## Properties of films with (110) faces: work function and density of states near the Fermi level

The following entries cover 17 films with (110) faces. Their work function and density of states near the Fermi level are calculated values, obtained with LDA in GPAW 26.7.0. The crystal structures had previously been relaxed with PBE.

| crystal | crystal structure | film | work function (eV) | DOS within 0.2 eV of the Fermi level (states/eV per atom) |
|---|---|---|---|---|
| Ir(110) | fcc | 5.5 Å | 5.37 | 1.834 |
| AlCo(110) | CsCl type | 10.1 Å | 5.10 | 0.620 |
| Al2NiRu(110) | P4/mmm | 8.5 Å | 5.06 | 0.547 |
| CdTe(110) | rock salt | 10.7 Å | 5.05 | 0.415 |
| TaNi2(110) | – | 11 Å, Ni at the surface | 5.02 | 0.583 |
| Al2CoRu(110) | Heusler | 6.2 Å | 5.00 | 1.081 |
| TaW(110) | CsCl type | 11.5 Å | 4.98 | 0.802 |
| Ta(110) | bcc | 9.4 Å | 4.97 | 1.326 |
| TiGa2Co3(110) | – | 12 Å, Ti at the surface | 4.87 | 0.829 |
| TaNb3(110) | Fm-3m | 11.7 Å | 4.80 | 1.444 |
| Nb(110) | bcc | 11.7 Å | 4.76 | 1.420 |
| Al3Rh(110) | P4/mmm | 10.1 Å | 4.69 | 0.612 |
| FeCu3(110) | P4/mmm | 3.6 Å | 4.51 | 0.547 |
| Sn(110) | I4_1/amd | 6.3 Å | 4.31 | 1.040 |
| In2B5N7(110) | – | 9 Å, In at the surface | 4.27 | 0.234 |
| HfTiSi2Ge2(110) | F222 | 10.9 Å | 4.22 | 0.509 |
| HfN(110) | rock salt | 4.8 Å | 3.98 | 0.661 |

Across the table, the density of states near the Fermi level does not follow the work function in any evident way. Although the work function of Sn(110) (4.31 eV) is close to that of In2B5N7(110) (4.27 eV), the density of states near the Fermi level is 1.040 states/eV per atom for the one and 0.234 states/eV per atom for the other.